Crystals of space group P4/mmm, calculated degree of spin polarisation near the Fermi level and maximum zone-centre phonon frequency without LO shift

The following table gives degree of spin polarisation near the Fermi level and maximum zone-centre phonon frequency without LO shift for 9 crystals of space group P4/mmm. These are calculated values, obtained with the unnamed code at the PBEsol level.

```
crystal    degree of spin polarisation (%)  max. phonon at Γ, no LO shift (cm⁻¹)
AlCo2Mo                                 10                                 356.4
MgCu3O4                                 14                                 466.9
Sr2TiRuO6                               18                                 735.0
Al2CoIr                                 20                                 450.3
HfVGe2                                  36                                 281.3
FeCoPt2                                 43                                 228.0
TaCrC2                                  47                                 674.4
BaZrFe2O6                               56                                 689.5
Co2AuSn                                 64                                 239.0
```

At the top of the range for degree of spin polarisation near the Fermi level is Co2AuSn, with 64 %. At the bottom is AlCo2Mo, with 10 %. Comparing maximum zone-centre phonon frequency without LO shift with degree of spin polarisation near the Fermi level across the table shows no obvious pattern.